## Computed values of formation energy and lattice parameter a for crystals of the NiAs type

The 8 crystals of the NiAs type in the table below are compared by their formation energy and lattice parameter a, which were computed with SevenNet at the SevenNet-l3i5 level. The column for mean atomic mass follows from the formula alone and is therefore not a calculated result.

```
crystal,mean atomic mass (u),formation energy (eV/atom),a (Å)
CuPt,129.31,-0.15,2.7466
MoN,54.98,-0.43,2.8699
MoC,53.98,-0.01,2.9284
CoSi,43.51,-0.34,3.4027
NiS,45.38,-0.28,3.4370
CoAs,66.93,-0.30,3.5594
NiSe,68.83,-0.24,3.6959
NiTe,93.15,-0.21,4.0251
```

There is no clear link between the mean atomic mass and the lattice parameter a in the data collected here. Moving down the group in NiS 3.4370 Å, NiSe 3.6959 Å, NiTe 4.0251 Å, where only one element is varied, the lattice parameter a becomes larger with each step.